Point defects in crystals that contain silicon compared by maximum gap near the Fermi level and change in volume per atom

For 14 point defects in crystals that contain silicon, the table gives maximum gap near the Fermi level and change in volume per atom as calculated with HISS in the unnamed plane-wave code.

| crystal | crystal structure | defect | max. gap near the Fermi level (eV) | change in volume (%) |
|---|---|---|---|---|
| Si | Cmcm | Mo-doped, cell of 36 atoms | 0.990 | 1.306 |
| Mg2SiO4 | P-3m1 | Ga-doped, cell of 42 atoms | 6.151 | 1.260 |
| Ag2SiTe3 | Cmc2_1 | Au-doped, cell of 36 atoms | 1.597 | -0.427 |
| SiO2 | rutile | 6.25% Se | 5.663 | 2.746 |
| SiSn6O8 | F-43m | 16.7% Ge | 2.636 | -2.169 |
| In2Si2O7 | C2/m | Ga-doped, cell of 44 atoms | 6.000 | -1.894 |
| Si3N4 | P6_3/m | Ir-doped, cell of 42 atoms | 2.418 | 1.374 |
| SiC | P6_3mc | Re-doped, cell of 32 atoms | 0.914 | 2.258 |
| Y2Si2O7 | P2_1/m | Bi-doped, cell of 44 atoms | 3.591 | 1.970 |
| CdSiP2 | I-42d | 10% Zn | 2.284 | -1.032 |
| Ag2HgSiSe2S2 | C2 | O-doped, cell of 32 atoms | 1.662 | -1.762 |
| BaSi2 | Pnma | Mn-doped, cell of 24 atoms | 0.680 | 0.251 |
| HfSiO4 | I4_1/amd | Pd-doped, cell of 48 atoms | 3.842 | 1.838 |
| WSi2 | P6_222 | 5.56% Sn | 0.408 | 2.570 |

SiO2 with 6.25% Se shows the largest change in volume per atom here (2.746 %), SiSn6O8 with 16.7% Ge the smallest (-2.169 %). In this table the maximum gap near the Fermi level and the change in volume per atom show no clear relation.